### Point defects in crystals that contain silicon and their change in volume per atom and maximum gap near the Fermi level

Each row is one of 12 point defects in crystals that contain silicon. The columns give the change in volume per atom and maximum gap near the Fermi level. These were calculated in the unnamed code with HSE06.

| crystal | crystal structure | defect | change in volume (%) | max. gap near the Fermi level (eV) |
|---|---|---|---|---|
| ZnAg2SiS4 | Pc | O-doped, cell of 32 atoms | -1.32 | 2.9 |
| TiFe4Si3 | P4/mmm | P-doped, cell of 32 atoms | -0.24 | 0.9 |
| SiC | zinc blende | O-doped, cell of 54 atoms | -0.19 | 2.1 |
| BaSi2 | Pnma | Zn-doped, cell of 48 atoms | 0.00 | 1.0 |
| ZnCdSi2As4 | I-4 | Au-doped, cell of 64 atoms | 0.23 | 1.0 |
| ZrSiO4 | I4_1/amd | Sb-doped, cell of 48 atoms | 0.50 | 2.7 |
| Ba3SiO5 | I4/mcm | Ge-doped, cell of 72 atoms | 0.50 | 5.0 |
| MgCu2SiSe4 | Pmn2_1 | Ge-doped, cell of 32 atoms | 0.74 | 1.9 |
| In2Si2O7 | Fd-3m | Ge-doped, cell of 44 atoms | 1.26 | 3.7 |
| SiGe9 | I-4 | Sn-doped, cell of 40 atoms | 1.54 | 0.8 |
| Si2N2O | Cmc2_1 | Sn-doped, cell of 40 atoms | 2.54 | 5.6 |
| Si3N4 | P31c | Re-doped, cell of 28 atoms | 3.06 | 1.8 |

The change in volume per atom ranges from -1.32 % for O-doped ZnAg2SiS4 to 3.06 % for Re-doped Si3N4. In this table, the maximum gap near the Fermi level does not follow the change in volume per atom in any clear way.